**Data brief: Poisson's ratio, shear modulus and minimum optical phonon frequency of crystals of space group I4_1/amd that contain oxygen**

Below are 12 crystals of space group I4_1/amd that contain oxygen with their Poisson's ratio, shear modulus and minimum optical phonon frequency. All values were calculated with PBEsol using VASP.

| crystal | Poisson's ratio | shear modulus (GPa) | min. optical phonon at Γ (cm⁻¹) |
|---|---|---|---|
| BSbO4 | 0.262 | 129 | 135.5 |
| ScPO4 | 0.282 | 85 | 119.1 |
| HfSiO4 | 0.296 | 111 | 135.6 |
| YPO4 | 0.310 | 64 | 112.2 |
| LuVO4 | 0.334 | 55 | 89.9 |
| CaMoO4 | 0.342 | 28 | 69.5 |
| ZnCdO2 | 0.348 | 54 | −85.4 |
| LaPO4 | 0.362 | 38 | 103.1 |
| ZrTiO4 | 0.374 | 55 | 103.2 |
| HfO2 | 0.385 | 49 | 117.5 |
| CdFe2O4 | 0.389 | 36 | 96.2 |
| LuTaO4 | 0.412 | 28 | 61.3 |

Of all the entries, LuTaO4 has the highest Poisson's ratio, at 0.412. The lowest Poisson's ratio, 0.262, is found for BSbO4. Where the shear modulus is higher, the Poisson's ratio is mostly lower. Compare HfO2 with CaMoO4: the shear modulus is 49 GPa against 28 GPa, so higher for HfO2, while the Poisson's ratio of HfO2 is higher, 0.385 against 0.342. Moving one element down its group gives ScPO4 0.282, YPO4 0.310, LaPO4 0.362, and the Poisson's ratio increases at each step.

In the table of phonon frequencies, a negative value stands for an imaginary frequency. Any such value means the structure is unstable as given.